The values below are calculated with HSE06 in the unnamed code and cover the ionisation energy, band gap and electron affinity of 11 films that contain selenium. The structures come from a prior relaxation with r2SCAN.

| crystal | crystal structure | film | ionisation energy (eV) | band gap (eV) | electron affinity (eV) |
|---|---|---|---|---|---|
| HfGeSe(100) | P4/nmm | 7.4 Å | 4.60 | 0.17 | 4.422 |
| In2AgAsSe2(100) | I-4m2 | 10.7 Å | 4.80 | 0.20 | 4.595 |
| BeAg2SnSe4(100) | I-4 | 5.9 Å | 5.64 | 0.38 | 5.251 |
| RuPSe(010) | P2_1/c | 5.9 Å | 5.20 | 0.65 | 4.547 |
| FeAsSe(010) | P2_1/c | 5.8 Å | 4.98 | 0.67 | 4.307 |
| Al2CuAsSe2(100) | I-4m2 | 7.9 Å | 4.96 | 0.81 | 4.154 |
| Ga2AgAsSe2(100) | I-4m2 | 4.0 Å | 4.86 | 0.94 | 3.922 |
| SnPbSe2(11-20) | R-3m | 17.3 Å | 4.66 | 0.98 | 3.685 |
| BiAsSe(110) | Pnma | 8.7 Å | 5.01 | 1.36 | 3.656 |
| CuGeAsSe(11-20) | R3m | 3.9 Å | 5.71 | 1.70 | 4.007 |
| Zn3Hg2SeS4(11-20) | R3m | 4.0 Å | 6.39 | 2.87 | 3.515 |

The band gap mostly decreases as the electron affinity increases: a larger electron affinity usually comes with a smaller band gap. Compared with HfGeSe(100), BeAg2SnSe4(100) has a larger electron affinity (5.251 eV against 4.422 eV) but a larger band gap (0.38 eV against 0.17 eV), contrary to the trend. CuGeAsSe(11-20) also departs from the trend. It has the larger electron affinity (4.007 eV against 3.685 eV for SnPbSe2(11-20)), yet its band gap is larger (1.70 eV against 0.98 eV). The band gap ranges from 0.17 eV for HfGeSe(100) to 2.87 eV for Zn3Hg2SeS4(11-20).